## Electron affinity, band gap and ionisation energy of films that contain arsenic

Below, 7 films that contain arsenic are compared by their electron affinity, band gap and ionisation energy. Every entry is a calculated result, obtained with revTPSS in VASP 6.6.1. Structural relaxation preceded these calculations and was done with r2SCAN.

```
crystal           crystal structure                     film  electron affinity (eV)  band gap (eV)  ionisation energy (eV)
Al5SbAs3P(11-20)                R3m                    4.0 Å                   3.654            2.0                     5.7
Al2GaAs2P(010)                 Imm2                   11.9 Å                   4.207            1.1                     5.3
Al4SbAsP2(11-20)                R3m                    8.1 Å                   4.239            1.0                     5.2
AlAs(110)                         –  14 Å, As at the surface                   4.501            0.9                     5.4
Al7As5P2(110)                     –   14 Å, P at the surface                   4.536            0.9                     5.4
CdGeAs2(110)                  I-42d                    6.3 Å                   4.642            0.5                     5.2
InAs(110)               zinc blende                    6.5 Å                   4.467            0.5                     4.9
```

- The mean band gap is 1.2 eV for the 4 crystals that contain phosphorus. It is 0.6 eV for all other crystals in the table.
- The table shows a tendency for the electron affinity to decrease as the band gap increases.
- The tendency does not hold for Al7As5P2(110) and InAs(110): Al7As5P2(110) has the larger band gap, 0.9 eV against 0.5 eV, but a larger electron affinity, 4.536 eV against 4.467 eV.